**Calculated net spin moment per atom and surface energy for films with (100) faces that contain nickel**

This table covers 10 films with (100) faces that contain nickel. For each crystal it gives net spin moment per atom and surface energy. The values come from PBEsol calculations run in GPAW.

```
crystal        crystal structure    film  net moment per atom (μB)  surface energy (J/m²)
Fe5Ni2(100)                 C2/m   8.2 Å                      2.01                    2.7
Fe2CoNi(100)                Pmma   7.0 Å                      1.92                    2.8
CoNiCu(100)                 C2/m  12.2 Å                      0.74                    2.6
Fe3Ni2Pt(100)               Cmmm   3.6 Å                      1.79                    2.6
NiCu(100)                   C2/m  12.1 Å                      0.15                    2.0
Fe2Ni5(100)                 C2/m  10.0 Å                      1.25                    2.7
Fe3NiP2(100)              Pmn2_1   3.5 Å                      1.05                    2.2
Ni2Cu(100)                I4/mmm   3.7 Å                      0.46                    2.4
FeNi(100)                   Pmmn   3.8 Å                      1.80                    2.7
FeCo2Ni3(100)               C2/m   4.0 Å                      1.42                    2.3
```

In this table, a larger net spin moment per atom tends to go with a higher surface energy. The tendency has exceptions. FeCo2Ni3(100) and CoNiCu(100) are an example of an exception. Although the net spin moment per atom of FeCo2Ni3(100) is larger, at 1.42 μB against 0.74 μB, its surface energy is lower, at 2.3 J/m² against 2.6 J/m². Another exception is Fe3Ni2Pt(100) compared with Fe2Ni5(100). Fe3Ni2Pt(100) has the larger net spin moment per atom, at 1.79 μB against 1.25 μB. Its surface energy is nonetheless lower, at 2.6 J/m² against 2.7 J/m².